This entry records calculated gap between filled and empty levels and distance to the site's neighbours for 9 point defects in crystals that contain sulfur. All values were obtained with r2SCAN as implemented in the unnamed code.

```
crystal      crystal structure                      defect  gap between filled and empty levels (eV)  mean distance to neighbours (Å)
Mg3Pb4Se4S3                R3m                    8.33% Sn                                     0.546                             3.00
AlCuHg2S4                  I-4  Bi-doped, cell of 40 atoms                                     0.000                             2.77
AlAgS2                    P3m1                    5.56% Te                                     1.867                             2.61
CdS                   wurtzite  Ge-doped, cell of 36 atoms                                     0.989                             2.60
Mg3TeS2                   P3m1  Zn-doped, cell of 24 atoms                                     1.948                             2.54
TiS2                  I4_1/amd  Nb-doped, cell of 24 atoms                                     0.000                             2.46
BeCd3Se2S2                Cmm2  Ga-doped, cell of 32 atoms                                     0.000                             2.43
Ag3SO4F                  P-43m  Cd-doped, cell of 36 atoms                                     0.000                             2.32
InCd2AgS4                I-42m  Al-doped, cell of 40 atoms                                     1.238                             2.27
```

Although the distance to the site's neighbours is almost identical for AlAgS2 with 5.56% Te and Ge-doped CdS, at 2.61 Å and 2.60 Å, their gap between filled and empty levels differs markedly: 1.867 eV against 0.989 eV. Within this set, the gap between filled and empty levels shows no evident dependence on the distance to the site's neighbours.